The table lists the minimum direct gaps of 6 crystals that contain sulfur, calculated with LDA in GPAW. The crystal structures had been relaxed with PBEsol before these calculations. Mean atomic masses are given for reference. They follow from the chemical formulas and are not results of the calculations.

```
crystal       structure  minimum direct gap (eV)  mean atomic mass (u)
Ag5SbS4          Cmc2_1                      0.6                    79
NbCu3Se3S           R3m                      1.8                    69
CuSbS2              R3m                      1.2                    62
Zn2CdS3            P3m1                      1.3                    57
KInS2             I-42d                      1.7                    55
K2S        antifluorite                      2.1                    37
```

Crystals with a higher mean atomic mass tend to have a smaller minimum direct gap. One counterexample is NbCu3Se3S, whose mean atomic mass of 69 u is higher than that of Zn2CdS3 (57 u), although its minimum direct gap, 1.8 eV, is larger than the 1.3 eV of Zn2CdS3. The minimum direct gap ranges from 0.6 eV for Ag5SbS4 to 2.1 eV for K2S.